The table lists distance to the site's neighbours and density of states near the Fermi level for 8 point defects in crystals that contain selenium, calculated with PBEsol in the unnamed code.

| crystal | crystal structure | defect | mean distance to neighbours (Å) | DOS within 0.4 eV of the Fermi level (states/eV per atom) |
|---|---|---|---|---|
| Ti2TaSe6 | – | 16.7% P, sheet | 2.3923 | 0.313 |
| CoSe | NiAs type | Cu-doped, cell of 36 atoms | 2.5005 | 0.878 |
| Cu3AsSe4 | I-42m | Br-doped, cell of 32 atoms | 2.6073 | 0.417 |
| TiSe | NiAs type | I-doped, cell of 36 atoms | 2.7237 | 0.636 |
| InAgSe2 | R-3m | Hg-doped, cell of 28 atoms | 2.8496 | 0.385 |
| HgSn2Pb3Se6 | P-1 | Au-doped, cell of 36 atoms | 2.9276 | 0.248 |
| ZrHfTaSe6 | – | I-doped, sheet, cell of 27 atoms | 2.9761 | 0.302 |
| K2Ag8Te3Se3 | Pmm2 | Ba-doped, cell of 32 atoms | 3.8771 | 0.288 |

- The distance to the site's neighbours ranges from 2.3923 Å for Ti2TaSe6 with 16.7% P to 3.8771 Å for Ba-doped K2Ag8Te3Se3.
- The density of states near the Fermi level and the distance to the site's neighbours tend to move in opposite directions across the table.
- Counterexample: I-doped TiSe, density of states near the Fermi level 0.636 states/eV per atom, distance to the site's neighbours 2.7237 Å, against Ti2TaSe6 with 16.7% P, density of states near the Fermi level 0.313 states/eV per atom, distance to the site's neighbours 2.3923 Å. The density of states near the Fermi level is higher for I-doped TiSe, the distance to the site's neighbours larger.